For 14 films with (010) faces, the minimum direct gap, electron affinity and mean nearest-neighbour distance were calculated with PBEsol using GPAW 26.7.0. The values are given below.

| crystal | crystal structure | film | minimum direct gap (eV) | electron affinity (eV) | mean nearest-neighbour distance (Å) |
|---|---|---|---|---|---|
| TiSiO4(010) | Cmmm | 9.4 Å | 0.6 | 6.8 | 1.8261 |
| Ag2S(010) | Cmcm | 10.4 Å | 1.1 | 4.6 | 2.3968 |
| In6SbAs5(010) | Cm | 6.5 Å | 0.5 | 4.6 | 2.6431 |
| Ga5SbAs4(010) | Imm2 | 10.2 Å | 0.6 | 4.3 | 2.4751 |
| Al5InN6(010) | C2/m | 8.9 Å | 0.3 | 4.2 | 1.9643 |
| BiF3(010) | Pnma | 7.2 Å | 4.4 | 3.9 | 2.2395 |
| CsI3(010) | Pnma | 13.6 Å | 1.9 | 3.8 | 3.1320 |
| Ta2O5(010) | Cmmm | 6.5 Å | 2.9 | 3.8 | 1.9271 |
| AlGa4As5(010) | Cm | 4.0 Å | 1.7 | 3.7 | 2.4081 |
| AlIn2Sb2P(010) | Cm | 4.4 Å | 1.5 | 3.7 | 2.4927 |
| In3SbAsP(010) | Cm | 4.4 Å | 1.5 | 3.6 | 2.5619 |
| AlGa2As3(010) | Cmc2_1 | 3.5 Å | 2.1 | 3.5 | 2.4185 |
| Mg2SeS(010) | Pmmn | 21.3 Å | 2.1 | 3.1 | 2.6041 |
| CaCl2(010) | Pnnm | 12.8 Å | 5.3 | 2.6 | 2.6808 |

Where a crystal has a larger minimum direct gap than another, its electron affinity is in most cases smaller. A counterexample is given by BiF3(010) and In3SbAsP(010). Although BiF3(010) has the larger minimum direct gap (4.4 eV against 1.5 eV), a larger electron affinity is obtained for it (3.9 eV against 3.6 eV). When only the 4 crystals that contain indium are considered, the mean minimum direct gap is 0.9 eV. The rest average 2.3 eV. The smallest minimum direct gap is obtained for Al5InN6(010) (0.3 eV) and the largest minimum direct gap for CaCl2(010) (5.3 eV).